**Table of Debye temperature, band gap, lattice parameter c and elastic constant C13 for crystals with the wurtzite structure**

Listed here are the Debye temperature, band gap, lattice parameter c and elastic constant C13 of 9 crystals with the wurtzite structure. All values were obtained from LDA calculations run in SIESTA.

| crystal | elastic Debye temperature (K) | band gap (eV) | c (Å) | C13 (GPa) |
|---|---|---|---|---|
| AlN | 926.7 | 4.64 | 4.9512 | 108 |
| BN | 1952.6 | 5.07 | 4.1867 | 64 |
| AgI | 100.6 | 1.39 | 7.3984 | 35 |
| HgS | 169.8 | 0.00 | 6.5178 | 64 |
| MgS | 338.0 | 3.32 | 6.3797 | 47 |
| CdO | 199.0 | 0.00 | 5.5432 | 105 |
| CdS | 216.8 | 1.23 | 6.6213 | 58 |
| InAs | 241.6 | 0.00 | 7.0248 | 34 |
| AgH | 277.4 | 0.66 | 5.0118 | 92 |

On the whole, Debye temperature increases along with band gap: where the band gap is larger, the Debye temperature is usually higher too. An exception is found for AgI and InAs: AgI has the larger band gap of the two (1.39 eV against 0.00 eV), yet its Debye temperature is lower (100.6 K against 241.6 K).